Comparing maximum atomic spin moment and band gap on the k-point mesh across crystals of space group P2_1/c

We calculated maximum atomic spin moment and band gap on the k-point mesh for 12 crystals of space group P2_1/c. The method was r2SCAN and the program was VASP. The results are collected in the table below. The crystal structures were relaxed beforehand with PBE+U, a different method from the one used for these values. Zero stands for any gap under 0.1 eV. One column needs no calculation at all. The mean atomic mass comes straight from the chemical formula.

| crystal | max. spin moment of an atom (μB) | mean atomic mass (u) | gap on the k-point mesh (eV) |
|---|---|---|---|
| NiAgF4 | 1.7 | 40.43 | 0.0 |
| Rb6Cr2O7 | 1.8 | 48.59 | 1.6 |
| NaVF4 | 1.9 | 24.99 | 0.7 |
| K6Mn2O7 | 2.6 | 30.43 | 1.1 |
| Co3P2O8 | 2.8 | 28.21 | 1.7 |
| NaCrF4 | 2.9 | 25.16 | 2.8 |
| Ca2MnRuO6 | 3.5 | 33.22 | 0.0 |
| Zn3FeSi2O8 | 3.6 | 31.15 | 0.8 |
| NaMnF4 | 3.8 | 25.65 | 1.5 |
| La2FeIrO6 | 4.0 | 62.19 | 0.7 |
| Y2MnFeO6 | 4.0 | 38.46 | 0.0 |
| FeSeO3F | 4.2 | 33.64 | 2.0 |

Knowing the mean atomic mass of a crystal here tells us little about its maximum atomic spin moment. The two are not clearly related. The maximum atomic spin moment is largest for FeSeO3F (4.2 μB) and smallest for NiAgF4 (1.7 μB). For the maximum atomic spin moment, a mean of 4.0 μB holds for the 4 crystals that contain iron, and a mean of 2.6 μB for the others.